For 6 crystals that contain germanium, the Fermi velocity and density of states at the Fermi level were obtained from PBE calculations in VASP and are collected in the following table. The atomic positions and cell parameters had been optimized with PBEsol before these calculations were performed. The mean atomic mass in the table is not a result of the calculations but follows directly from the chemical formula.

```
crystal	structure	mean Fermi velocity (×10⁵ m/s)	mean atomic mass (u)	DOS at the Fermi level (states/eV per atom)
TiPdGe2	Pmm2	3.7	74.9	0.623
TiGe	P4/nmm	4.5	60.2	0.620
PdPtGe2	P4mm	9.5	111.7	0.160
Si2GeC	R3m	8.2	35.2	0.229
NiPdGe2	P4mm	6.6	77.6	0.296
CoPdGe2	Pmm2	2.9	77.7	0.641
```

Ranking the crystals by density of states at the Fermi level gives exactly the opposite sequence to ranking them by Fermi velocity. The density of states at the Fermi level ranges from 0.160 states/eV per atom for PdPtGe2 to 0.641 states/eV per atom for CoPdGe2.